### Table of gap between filled and empty levels and maximum atomic spin moment, point defects in crystals that contain oxygen

This table holds calculated gap between filled and empty levels and maximum atomic spin moment for 8 point defects in crystals that contain oxygen. The method was PBEsol0, and the program was VASP. The input structures had been relaxed with r2SCAN first.

```
crystal    crystal structure                        defect  gap between filled and empty levels (eV)  max. spin moment of an atom (μB)
ScAl2BiO6                 R3    Sn-doped, cell of 40 atoms                                       2.0                               0.4
CoH4Cl2O2               C2/m    Ni-doped, cell of 36 atoms                                       4.9                               2.7
AlGaO3                   R32                       16.7% F                                       0.0                               0.4
Mg4ZnO5                 R-3m  Zn vacancy, cell of 39 atoms                                       0.0                               0.3
Al3GaO6                   R3                      8.33% Sn                                       1.7                               0.4
NaHO                  P2_1/m   H vacancy, cell of 23 atoms                                       3.6                               0.7
GeSnO4                  Cmmm  Ge vacancy, cell of 23 atoms                                       0.0                               0.5
Ta3VO10                   Pm                         10% N                                       2.1                               0.6
```

In most cases, where the maximum atomic spin moment is larger, the gap between filled and empty levels is larger. Compare the Ge vacancy in GeSnO4 and Sn-doped ScAl2BiO6. The Ge vacancy in GeSnO4 has the larger maximum atomic spin moment, 0.5 μB against 0.4 μB. Its gap between filled and empty levels, 0.0 eV, is still smaller than the 2.0 eV of Sn-doped ScAl2BiO6. Top of the range in maximum atomic spin moment: Ni-doped CoH4Cl2O2, 2.7 μB. Bottom: the Zn vacancy in Mg4ZnO5, 0.3 μB.